## Crystals of space group Cm that contain carbon, calculated volume per atom and estimated Vickers hardness

The table below lists the volume per atom and estimated Vickers hardness of 10 crystals of space group Cm that contain carbon, calculated with MACE-MPA-0 in MACE 0.3.16.

| crystal | volume per atom (Å³) | estimated Vickers hardness (GPa) |
|---|---|---|
| Si3Ge3SnC | 19.7 | 3.70 |
| Si2Ge4Sn3C | 23.3 | 4.13 |
| SiGe4Sn3C2 | 20.9 | 4.30 |
| GeSn3C2 | 20.0 | 4.42 |
| Si5Ge2Sn2C | 21.2 | 4.70 |
| Ge4Sn3C3 | 18.6 | 4.90 |
| Si5Ge3C2 | 16.2 | 5.41 |
| Si6GeSn2C3 | 17.3 | 5.51 |
| Si5GeSn2C2 | 18.8 | 5.70 |
| Si6Ge2SnC3 | 16.4 | 6.17 |

There was a general trend in the table for the estimated Vickers hardness to be lower when the volume per atom was larger. Comparing Si5Ge2Sn2C with Si3Ge3SnC gave an exception. Si5Ge2Sn2C had a larger volume per atom, 21.2 Å³ against 19.7 Å³, and still an estimated Vickers hardness that was higher, 4.70 GPa against 3.70 GPa. Si5GeSn2C2 and Si5Ge3C2 also went against the trend: Si5GeSn2C2 had the larger volume per atom (18.8 Å³ against 16.2 Å³), yet its estimated Vickers hardness was higher than that of Si5Ge3C2 (5.70 GPa against 5.41 GPa). Si6Ge2SnC3 came out with the highest estimated Vickers hardness, 6.17 GPa, while Si3Ge3SnC had the lowest estimated Vickers hardness, 3.70 GPa.